## Crystals of space group P2_1: mean nearest-neighbour distance, density and formation energy

The table lists the mean nearest-neighbour distance, density and formation energy of 9 crystals of space group P2_1, calculated with PET-OMAD-S in UPET 0.3.1. Unlike the other columns, the mean atomic mass needs no calculation beyond the formula.

```
crystal    mean nearest-neighbour distance (Å)  density (g/cm³)  formation energy (eV/atom)  mean atomic mass (u)
Pt2Bi3P                                   2.57             12.8                       -0.26                174.68
Pt2Bi3As                                  2.66             12.9                       -0.26                182.00
Pt2Bi3Sb                                  2.73             12.8                       -0.30                189.81
GaInSeS                                   2.47              5.4                       -0.50                 73.89
Ru2SiGe                                   2.41              9.3                       -0.51                 75.71
ScVSiGe                                   2.49              5.2                       -0.59                 49.15
TiPtSiGe                                  2.52              9.1                       -0.59                 85.92
Zn2SiGeN4                                 1.84              5.5                       -0.63                 35.94
Na3PSe2S2                                 2.40              3.0                       -0.82                 40.25
```

The largest mean nearest-neighbour distance in the table belongs to Pt2Bi3Sb (2.73 Å), the smallest to Zn2SiGeN4 (1.84 Å). The tendency is clear but not strict: a larger mean nearest-neighbour distance usually means a higher mean atomic mass. ScVSiGe goes against this: its mean nearest-neighbour distance is larger than that of Ru2SiGe (2.49 Å against 2.41 Å), yet its mean atomic mass is lower (49.15 u against 75.71 u). Down the group, mean nearest-neighbour distance rises at each step: Pt2Bi3P 2.57 Å, Pt2Bi3As 2.66 Å, Pt2Bi3Sb 2.73 Å.